### Calculated elastic constant C33, shear modulus, transverse speed of sound and lattice thermal conductivity at 300 K for crystals of space group P-3m1

For 17 crystals of space group P-3m1, we calculated the elastic constant C33, shear modulus, transverse speed of sound and lattice thermal conductivity at 300 K with PET-OMAD-S, running UPET 0.3.1. Here is what came out.

\begin{tabular}{lrrrr}
\hline
crystal & C33 (GPa) & shear modulus (GPa) & transverse speed of sound (km/s) & lattice thermal conductivity at 300 K (W/(m K)) \\
\hline
CaCd2As2 & 77 & 29.61 & 2.25 & 2.3 \\
Ca2MgTe3 & 72 & 27.02 & 2.42 & 4.2 \\
CaMg2Sb2 & 65 & 26.56 & 2.58 & 4.4 \\
SrZn2As2 & 97 & 34.75 & 2.49 & 4.5 \\
BaMg2As2 & 87 & 32.47 & 2.78 & 4.7 \\
Y2O3 & 173 & 48.46 & 2.92 & 4.8 \\
CaMg2As2 & 82 & 36.05 & 3.23 & 5.3 \\
Sr2CaTe3 & 57 & 22.29 & 2.15 & 5.6 \\
CaZn2P2 & 113 & 44.42 & 3.26 & 5.7 \\
Sr2CaO3 & 172 & 60.31 & 3.60 & 5.7 \\
Ca2MgSe3 & 94 & 33.55 & 2.89 & 6.4 \\
SrMg2As2 & 83 & 35.38 & 3.02 & 6.4 \\
Sr2CaSe3 & 73 & 28.46 & 2.53 & 7.1 \\
SrZn2P2 & 121 & 44.86 & 3.09 & 8.0 \\
SrZn2N2 & 231 & 82.28 & 3.64 & 8.6 \\
Sc2InN3 & 353 & 114.68 & 4.42 & 11.0 \\
Sc2AlN3 & 458 & 148.09 & 5.86 & 20.4 \\
\hline
\end{tabular}

None of the other crystals reaches the lattice thermal conductivity at 300 K of Sc2AlN3, which is 20.4 W/(m K), and none goes below that of CaCd2As2, which is 2.3 W/(m K). As a rough rule here, the higher the lattice thermal conductivity at 300 K, the higher the transverse speed of sound. A case that breaks the pattern is Sr2CaSe3 next to CaMg2As2. Its lattice thermal conductivity at 300 K is higher, 7.1 W/(m K) compared with 5.3 W/(m K), and still its transverse speed of sound is lower, 2.53 km/s compared with 3.23 km/s. The lattice thermal conductivity at 300 K drops steadily along SrZn2N2 8.6 W/(m K), SrZn2P2 8.0 W/(m K), SrZn2As2 4.5 W/(m K), where only one element moves down its group.